Table of work function, density of states near the Fermi level and surface energy: films that contain cadmium

Below are work function, density of states near the Fermi level and surface energy of 18 films that contain cadmium, all computed with PBE in VASP 6.6.1.

```json
[
  {"crystal": "Sc3Cd(0001)", "crystal structure": "P6_3/mmc", "film": "7.8 Å", "work function (eV)": 3.7, "DOS within 0.2 eV of the Fermi level (states/eV per atom)": 2.05, "surface energy (J/m²)": 1.176},
  {"crystal": "Mg2Cd(001)", "crystal structure": "Cmcm", "film": "10.1 Å", "work function (eV)": 3.8, "DOS within 0.2 eV of the Fermi level (states/eV per atom)": 0.44, "surface energy (J/m²)": 0.540},
  {"crystal": "Al2Cd(100)", "crystal structure": "I4/mmm", "film": "10.6 Å", "work function (eV)": 4.0, "DOS within 0.2 eV of the Fermi level (states/eV per atom)": 0.39, "surface energy (J/m²)": 0.640},
  {"crystal": "CdAg2(100)", "crystal structure": "Immm", "film": "9.1 Å", "work function (eV)": 4.0, "DOS within 0.2 eV of the Fermi level (states/eV per atom)": 0.35, "surface energy (J/m²)": 0.771},
  {"crystal": "Mn3CdTe4(10-10)", "crystal structure": "P-3m1", "film": "7.3 Å", "work function (eV)": 4.7, "DOS within 0.2 eV of the Fermi level (states/eV per atom)": 0.59, "surface energy (J/m²)": 0.297},
  {"crystal": "SrAlCdSi2(11-20)", "crystal structure": "P3m1", "film": "6.5 Å", "work function (eV)": 3.7, "DOS within 0.2 eV of the Fermi level (states/eV per atom)": 0.42, "surface energy (J/m²)": 0.661},
  {"crystal": "La2CdSi(010)", "crystal structure": "Amm2", "film": "6.8 Å", "work function (eV)": 3.0, "DOS within 0.2 eV of the Fermi level (states/eV per atom)": 1.28, "surface energy (J/m²)": 0.944},
  {"crystal": "Hf4CdPt(100)", "crystal structure": "C2/m", "film": "17.3 Å", "work function (eV)": 4.2, "DOS within 0.2 eV of the Fermi level (states/eV per atom)": 1.02, "surface energy (J/m²)": 2.525},
  {"crystal": "Al5Cd(001)", "crystal structure": "P2/m", "film": "14.4 Å", "work function (eV)": 4.0, "DOS within 0.2 eV of the Fermi level (states/eV per atom)": 0.41, "surface energy (J/m²)": 0.789},
  {"crystal": "CdAuSb(110)", "crystal structure": "half-Heusler", "film": "11.8 Å", "work function (eV)": 4.5, "DOS within 0.2 eV of the Fermi level (states/eV per atom)": 0.35, "surface energy (J/m²)": 0.457},
  {"crystal": "ZnCd(11-20)", "crystal structure": "WC type", "film": "5.8 Å", "work function (eV)": 3.7, "DOS within 0.2 eV of the Fermi level (states/eV per atom)": 0.45, "surface energy (J/m²)": 0.374},
  {"crystal": "CdCo2Si(110)", "crystal structure": "P4/mmm", "film": "3.9 Å", "work function (eV)": 4.5, "DOS within 0.2 eV of the Fermi level (states/eV per atom)": 1.96, "surface energy (J/m²)": 1.634},
  {"crystal": "CdHg(11-20)", "crystal structure": "R-3m", "film": "10.6 Å", "work function (eV)": 4.0, "DOS within 0.2 eV of the Fermi level (states/eV per atom)": 0.37, "surface energy (J/m²)": 0.279},
  {"crystal": "Mg3Cd(0001)", "crystal structure": "P6_3/mmc", "film": "10.2 Å", "work function (eV)": 3.9, "DOS within 0.2 eV of the Fermi level (states/eV per atom)": 0.47, "surface energy (J/m²)": 0.553},
  {"crystal": "CdTe(110)", "crystal structure": "rock salt", "film": "8.6 Å", "work function (eV)": 4.8, "DOS within 0.2 eV of the Fermi level (states/eV per atom)": 0.19, "surface energy (J/m²)": 0.248},
  {"crystal": "Ca2CdPd(010)", "crystal structure": "Amm2", "film": "6.2 Å", "work function (eV)": 3.1, "DOS within 0.2 eV of the Fermi level (states/eV per atom)": 0.48, "surface energy (J/m²)": 0.621},
  {"crystal": "InCd3(10-10)", "crystal structure": "R-3m", "film": "5.8 Å", "work function (eV)": 3.9, "DOS within 0.2 eV of the Fermi level (states/eV per atom)": 0.38, "surface energy (J/m²)": 0.345},
  {"crystal": "MnCdTe2(10-10)", "crystal structure": "P-3m1", "film": "11.0 Å", "work function (eV)": 4.8, "DOS within 0.2 eV of the Fermi level (states/eV per atom)": 0.33, "surface energy (J/m²)": 0.277}
]
```

Crystals with a higher density of states near the Fermi level mostly have a higher surface energy as well. Mn3CdTe4(10-10) and CdAg2(100) break the pattern. The density of states near the Fermi level of Mn3CdTe4(10-10) is higher (0.59 states/eV per atom against 0.35 states/eV per atom), but its surface energy is lower (0.297 J/m² against 0.771 J/m²). Of all entries, Sc3Cd(0001) has the highest density of states near the Fermi level (2.05 states/eV per atom) and CdTe(110) the lowest (0.19 states/eV per atom).